Calculated band gap and effective electron mass of crystals that contain vanadium

We calculated the band gap and effective electron mass of 8 crystals that contain vanadium with PBE+D3(BJ), running GPAW, and the values are set out in the table below. The mean atomic mass was not a result of the calculations. It followed directly from the formula.

| crystal | band gap (eV) | mean atomic mass (u) | electron mass (mₑ) |
|---|---|---|---|
| VBr2 (CdI2 type) | 1.099 | 70.2 | 1.1 |
| LaVAs2Cl2 (Pm) | 0.378 | 68.4 | 0.6 |
| VCl2 (CdI2 type) | 1.216 | 40.6 | 1.2 |
| VCl2 (C2/m) | 1.332 | 40.6 | 1.7 |
| TaVMo2O11 (R3m) | 1.300 | 40.0 | 0.8 |
| ScVCl8 (P2) | 0.542 | 37.9 | 2.7 |
| ZrV2H2O6 (P-3m1) | 2.575 | 26.5 | 1.5 |
| V2O5 (P-1) | 1.812 | 26.0 | 2.9 |

In most cases, a crystal with a higher mean atomic mass than another had a smaller effective electron mass. This did not hold for VCl2 (CdI2 type) and TaVMo2O11. The mean atomic mass of VCl2 (CdI2 type) was higher (40.6 u against 40.0 u), while its effective electron mass was larger (1.2 mₑ against 0.8 mₑ). Among the crystals of the table, V2O5 had the largest effective electron mass, at 2.9 mₑ, and LaVAs2Cl2 the smallest, at 0.6 mₑ. With PBE+D3(BJ), calculated band gaps usually came out smaller than measured values.